Calculated gap between filled and empty levels and change in volume per atom for mercury-doped crystals that contain selenium

Here are 14 mercury-doped crystals that contain selenium. For each I give the gap between filled and empty levels and change in volume per atom as I calculated them at the r2SCAN level with the unnamed code.

| crystal | crystal structure | defect | gap between filled and empty levels (eV) | change in volume (%) |
|---|---|---|---|---|
| Na2H6SeSO10 | P1 | Hg-doped, cell of 40 atoms | 0.575 | 4.72 |
| Cu3PSe4 | Pmn2_1 | Hg-doped, cell of 32 atoms | 0.000 | 3.13 |
| Zn4SeS3 | R3m | Hg-doped, cell of 32 atoms | 1.924 | 1.81 |
| Mg3Zn3SeS5 | P3m1 | Hg-doped, cell of 36 atoms | 1.975 | 1.51 |
| GaCuSe2 | I-42d | Hg-doped, cell of 32 atoms | 0.000 | 1.46 |
| CdAg2SnSeS3 | Cm | Hg-doped, cell of 32 atoms | 0.000 | 1.46 |
| AlAgSe2 | I2_12_12_1 | Hg-doped, −1.5% biaxial strain in the (100) plane, cell of 32 atoms | 0.000 | 1.40 |
| Mg2ZnSe2S | Cmc2_1 | Hg-doped, cell of 48 atoms | 2.880 | 1.14 |
| ZnSe | zinc blende | Hg-doped, cell of 54 atoms | 1.710 | 1.00 |
| CdSe | zinc blende | Hg-doped, cell of 32 atoms | 0.915 | 0.17 |
| Zn2Cd2SeS3 | R3m | Hg-doped, cell of 48 atoms | 0.901 | 0.10 |
| Zn4CdTe4Se | Imm2 | Hg-doped, cell of 50 atoms | 1.417 | 0.05 |
| GaInCuAgSe4 | I-4 | Hg-doped, cell of 32 atoms | 0.000 | -0.06 |
| InAgSe2 | I-42d | Hg-doped, cell of 40 atoms | 0.000 | -0.22 |

I get the largest change in volume per atom for Hg-doped Na2H6SeSO10 (4.72 %) and the smallest change in volume per atom for Hg-doped InAgSe2 (-0.22 %). I looked for a trend between change in volume per atom and gap between filled and empty levels, but the values look scattered.